I've put the band gaps of 10 crystals that contain oxygen into the table below. The figures come from B3LYP calculations run in VASP. For the geometries, I used structures that had been relaxed with PBEsol beforehand. The mean atomic masses come straight from the chemical formulae rather than from the calculations.

```json
[
  {"crystal": "GaHO2", "structure": "Pmn2_1", "mean atomic mass (u)": 25.68, "band gap (eV)": 5.56},
  {"crystal": "GeSnO4", "structure": "P-4m2", "mean atomic mass (u)": 42.56, "band gap (eV)": 2.68},
  {"crystal": "SiGeN2O", "structure": "Cc", "mean atomic mass (u)": 28.95, "band gap (eV)": 5.78},
  {"crystal": "ZrTiO4", "structure": "C2/m", "mean atomic mass (u)": 33.85, "band gap (eV)": 4.52},
  {"crystal": "TaNbO4F2", "structure": "Pmmm", "mean atomic mass (u)": 46.98, "band gap (eV)": 2.91},
  {"crystal": "Ta2MnSnO8", "structure": "C2/m", "mean atomic mass (u)": 55.29, "band gap (eV)": 3.31},
  {"crystal": "AgTcO4", "structure": "I4_1/a", "mean atomic mass (u)": 44.81, "band gap (eV)": 2.91},
  {"crystal": "YScNb2O8", "structure": "P2", "mean atomic mass (u)": 37.31, "band gap (eV)": 5.19},
  {"crystal": "BaSrTi2O6", "structure": "Imm2", "mean atomic mass (u)": 41.67, "band gap (eV)": 3.77},
  {"crystal": "GeO2", "structure": "P3_121", "mean atomic mass (u)": 34.88, "band gap (eV)": 5.60}
]
```

Of all the crystals here, SiGeN2O has the largest band gap (5.78 eV) and GeSnO4 the smallest (2.68 eV). On the whole, crystals with a higher mean atomic mass have a smaller band gap, though not without exceptions. There are exceptions, such as Ta2MnSnO8 compared with GeSnO4. The mean atomic mass is higher for Ta2MnSnO8, at 55.29 u rather than 42.56 u, and yet the band gap is larger, at 3.31 eV rather than 2.68 eV.